## Formation energy, density and volume per atom for a set of crystals of space group Cmmm that contain nickel

For 13 crystals of space group Cmmm that contain nickel, the formation energy, density and volume per atom were calculated with MACE-MPA-0. The calculations were run in MACE, and the results are collected in the table below. Mean atomic masses are taken from the formula of each crystal.

| crystal | formation energy (eV/atom) | density (g/cm³) | volume per atom (Å³) | mean atomic mass (u) |
|---|---|---|---|---|
| Al3NiRu2 | −0.720 | 7.223 | 13.10 | 56.96 |
| Fe5Ni | 0.030 | 7.928 | 11.80 | 56.32 |
| CeNi4Si | −0.591 | 8.087 | 13.79 | 67.16 |
| In3Ni2Ag | −0.099 | 8.121 | 19.42 | 94.95 |
| Fe7Co5Ni2 | −0.023 | 8.150 | 11.69 | 57.35 |
| LaCoNi4 | −0.217 | 8.294 | 14.44 | 72.10 |
| Fe2CoNi | 0.001 | 8.309 | 11.46 | 57.33 |
| MnFeNi6 | −0.112 | 8.506 | 11.30 | 57.87 |
| Ni5Ge3 | −0.249 | 8.731 | 12.16 | 63.92 |
| CoNi3 | 0.010 | 8.910 | 10.95 | 58.75 |
| GdCo4Ni | −0.122 | 8.984 | 13.91 | 75.28 |
| CeNi4Pb | −0.178 | 9.924 | 16.23 | 97.02 |
| Co3Ni2Pd5 | 0.053 | 10.263 | 13.37 | 82.63 |

In general, the mean atomic mass rises with the volume per atom, though not in every case. Al3NiRu2 and CoNi3 run against this tendency. Al3NiRu2 has the larger volume per atom (13.10 Å³ against 10.95 Å³), yet its mean atomic mass is lower (56.96 u against 58.75 u).